**The work function and surface energy of films that contain indium from calculation**

The table lists the work function and surface energy of 11 films that contain indium. All values were calculated with r2SCAN in VASP 6.6.1.

```
crystal           crystal structure    film  work function (eV)  surface energy (J/m²)
GaIn2Te3(100)                  C2/m  19.2 Å                4.45                  0.233
Nb8In(100)                   I4/mmm   4.9 Å                3.56                  2.654
In2AgAsSe2(100)               I-4m2   6.4 Å                4.69                  0.510
Ta4InTe4Se4(001)              F-43m  11.0 Å                4.74                  0.203
MgGaIn2(110)                  I-4m2   8.8 Å                4.11                  0.561
InNi3(0001)                P6_3/mmc   8.3 Å                4.70                  1.592
Sc2AlIn2N5(100)                C2/m  18.3 Å                5.21                  2.778
InNi(110)                 CsCl type   6.6 Å                4.50                  1.019
In2TeSe(11-20)                 R-3m   8.5 Å                4.36                  0.262
LaInO(100)                   P4/nmm   6.1 Å                2.81                  0.754
CaIn2(11-20)               P6_3/mmc   4.9 Å                3.61                  0.838
```

The work function and the surface energy show no clear relation in this table. A similar work function does not imply a similar surface energy. Nb8In(100) has 3.56 eV and CaIn2(11-20) has 3.61 eV. The surface energies are 2.654 J/m² and 0.838 J/m².

The 3 crystals that contain tellurium have a mean surface energy of 0.233 J/m². The others have a mean of 1.338 J/m². The highest surface energy in the table belongs to Sc2AlIn2N5(100), with 2.778 J/m². The lowest belongs to Ta4InTe4Se4(001), with 0.203 J/m².